The following table contains calculated heat capacity at 300 K, longitudinal speed of sound, density and Debye temperature for 11 crystals that contain boron. All calculations used PET-OMAD-S and were run in UPET 0.3.1.

| crystal | structure | isobaric heat capacity at 300 K (J/(K·mol of atoms)) | longitudinal speed of sound (km/s) | density (g/cm³) | elastic Debye temperature (K) |
|---|---|---|---|---|---|
| B3P2N | Imm2 | 13.68 | 11.604 | 3.15 | 1126 |
| Ti2VB6 | R-3m | 14.79 | 10.954 | 4.80 | 1161 |
| Al5BN6 | P31m | 14.61 | 10.943 | 3.31 | 993 |
| Ti2NbB6 | R-3m | 15.46 | 9.934 | 5.43 | 1034 |
| Ti2TaB6 | R-3m | 15.45 | 8.709 | 7.35 | 905 |
| Ga3BN4 | P-43m | 16.23 | 8.131 | 5.86 | 717 |
| Ta2VB6 | R-3m | 16.36 | 7.216 | 10.20 | 723 |
| Ga2BP3 | P3m1 | 20.35 | 6.647 | 3.94 | 490 |
| In2BP3 | I-4m2 | 21.34 | 5.410 | 4.61 | 349 |
| InBSbN | R3m | 19.56 | 4.896 | 6.38 | 336 |
| AlBSb2 | R3m | 21.43 | 4.747 | 5.05 | 312 |

There is a general tendency for the heat capacity at 300 K to decrease as the longitudinal speed of sound increases. Ti2VB6 and Al5BN6 depart from this trend: Ti2VB6 has the higher longitudinal speed of sound (10.954 km/s against 10.943 km/s), yet its heat capacity at 300 K is higher (14.79 J/(K·mol of atoms) against 14.61 J/(K·mol of atoms)).